# Computed band gap and c-axis thermal expansion coefficient at 300 K of selected crystals that contain germanium

The table below lists the band gap and c-axis thermal expansion coefficient at 300 K of 12 crystals that contain germanium, as calculated with PBEsol in Quantum ESPRESSO 7.5.

| crystal | band gap (eV) | c-axis thermal expansion coefficient at 300 K (×10⁻⁶/K) |
|---|---|---|
| MgGeN2 (R-3m) | 2.37 | 9.16 |
| GeSiC2 (P-4m2) | 1.38 | 2.96 |
| ZnGeN2 (R-3m) | 0.76 | 14.25 |
| BaAlGeH (P3m1) | 0.66 | 20.36 |
| Si3Ge (P-4m2) | 0.25 | 3.32 |
| CaGe2 (R-3m) | 0.00 | 15.59 |
| CdGeN2 (R3m) | 0.00 | 1.38 |
| WSiGe (I4mm) | 0.00 | 9.27 |
| ZrHfGe2 (P4/mmm) | 0.00 | 8.12 |
| MoSiGe (I4mm) | 0.00 | 9.63 |
| ZnGeN2 (R3m) | 0.00 | 5.20 |
| BaScGeH (P-6m2) | 0.00 | 33.98 |

Within this table, the c-axis thermal expansion coefficient at 300 K and the band gap show no clear relation to each other. For MgGeN2 and WSiGe the c-axis thermal expansion coefficient at 300 K is nearly identical (9.16 ×10⁻⁶/K and 9.27 ×10⁻⁶/K), while the band gap differs noticeably (2.37 eV and 0.00 eV).